## Maximum zone-centre phonon frequency without LO shift and estimated Vickers hardness of crystals that contain phosphorus

Using UPET with PET-OMat-S, we computed the maximum zone-centre phonon frequency without LO shift and estimated Vickers hardness of 7 crystals that contain phosphorus, and the table reports the results. The mean atomic mass is given for reference and follows from the formula, not from the calculations.

| crystal | structure | max. phonon at Γ, no LO shift (cm⁻¹) | mean atomic mass (u) | estimated Vickers hardness (GPa) |
|---|---|---|---|---|
| GaAlP2 | P-4m2 | 424.2 | 39.66 | 7.3 |
| Al2Ga4As3P3 | Cm | 412.3 | 54.21 | 6.5 |
| Al5GaAs3P3 | P3m1 | 448.5 | 43.53 | 6.5 |
| Al5As3P2 | I-4m2 | 444.4 | 42.16 | 6.3 |
| AlGaInP3 | Cm | 413.5 | 50.74 | 6.1 |
| GaInP2 | P-4m2 | 324.8 | 61.62 | 5.6 |
| Al2In3As4P | Cm | 394.8 | 72.91 | 4.7 |

Among these crystals, GaAlP2 has the highest estimated Vickers hardness, 7.3 GPa, and Al2In3As4P the lowest, 4.7 GPa. The mean atomic mass and the estimated Vickers hardness broadly move in opposite directions: a higher mean atomic mass usually goes with a lower estimated Vickers hardness. Al2Ga4As3P3 runs against this trend. Its mean atomic mass is higher than that of Al5As3P2 (54.21 u against 42.16 u), yet its estimated Vickers hardness is higher (6.5 GPa against 6.3 GPa). Averaged over the 3 crystals that contain indium, the estimated Vickers hardness is 5.5 GPa. For the remaining crystals, the average is 6.7 GPa.